Distance to the site's neighbours and change in volume per atom of point defects in crystals that contain germanium

We run GFN1-xTB calculations in tblite on 11 point defects in crystals that contain germanium and collect their distance to the site's neighbours and change in volume per atom in the table below.

```
crystal    crystal structure                                                                  defect  mean distance to neighbours (Å)  change in volume (%)
Ge2Sn                  P-3m1                                               B-doped, cell of 24 atoms                           2.2755                -3.731
Si5Ge2Sn                P3m1                                              Ga-doped, cell of 32 atoms                           2.4853                -1.457
Si3Ge3SnC               Pmm2                                              Bi-doped, cell of 32 atoms                           2.6272                 0.803
Ge3Sn                    R3m                                                                 8.33% P                           2.5265                -0.370
Si3Ge3Sn2               P3m1                                                                16.7% Al                           2.5238                 0.065
SiGe5C2                P-42m                                               P-doped, cell of 32 atoms                           2.4025                -0.819
SiGe5                     Cm                       25% Ga, +1.5% biaxial strain in the (11-20) plane                           2.5368                 0.496
Ge5Sn3                 P-43m                                                                 16.7% C                           2.0514               -13.658
Si2GeSn                 P3m1                                               C-doped, cell of 32 atoms                           2.1526                -4.452
Si4Ge7Sn3                R3m                                                                 4.76% C                           2.1352                -3.433
Si3Ge                   Amm2  Al-doped, +0.75% biaxial strain in the (11-20) plane, cell of 32 atoms                           2.4448                 0.308
```

Bi-doped Si3Ge3SnC has the largest distance to the site's neighbours in the table, 2.6272 Å, and Ge5Sn3 with 16.7% C has the smallest, 2.0514 Å. The table shows a clear tendency. Crystals whose distance to the site's neighbours is larger mostly have a change in volume per atom that is larger too. Not every pair follows it. Ge3Sn with 8.33% P has a distance to the site's neighbours of 2.5265 Å and Al-doped Si3Ge one of 2.4448 Å, but the change in volume per atom of Ge3Sn with 8.33% P is -0.370 %, which is smaller than the 0.308 % of Al-doped Si3Ge.